For 9 crystals of space group R3m, the density, formation energy and effective electron mass were calculated with PBE. The calculations were done in VASP 6.6.1. The table shows the results. The mean atomic mass is not a calculated result. It follows directly from the chemical formula.

| crystal | mean atomic mass (u) | density (g/cm³) | formation energy (eV/atom) | electron mass (mₑ) |
|---|---|---|---|---|
| BaSnO2 | 72 | 5.47 | -1.81 | 1.1 |
| Y3ZnTlAsP3 | 78 | 4.21 | -0.81 | 0.7 |
| Zn3PbS4 | 66 | 4.74 | -0.64 | 0.7 |
| MgAl3InCdS8 | 42 | 3.41 | -0.96 | 0.4 |
| Sn4Se7S | 88 | 5.29 | -0.33 | 0.3 |
| TaAu3Se3S | 130 | 7.62 | -0.35 | 0.2 |
| Zn7SeS6 | 52 | 4.19 | -0.78 | 0.2 |
| Cd5Se2S3 | 82 | 4.91 | -0.62 | 0.1 |
| ScGaIn3N5 | 53 | 5.87 | -0.31 | 0.1 |

The formation energy ranges from -1.81 eV/atom for BaSnO2 to -0.31 eV/atom for ScGaIn3N5. In most cases, a larger effective electron mass goes with a lower formation energy. Comparing Sn4Se7S and Cd5Se2S3 shows an exception. The effective electron mass is larger for Sn4Se7S (0.3 mₑ) than for Cd5Se2S3 (0.1 mₑ). The formation energy, however, is higher for Sn4Se7S (-0.33 eV/atom) than for Cd5Se2S3 (-0.62 eV/atom).

Some of these crystals exist only on paper. Calculations like ours cannot show whether all of them can be made.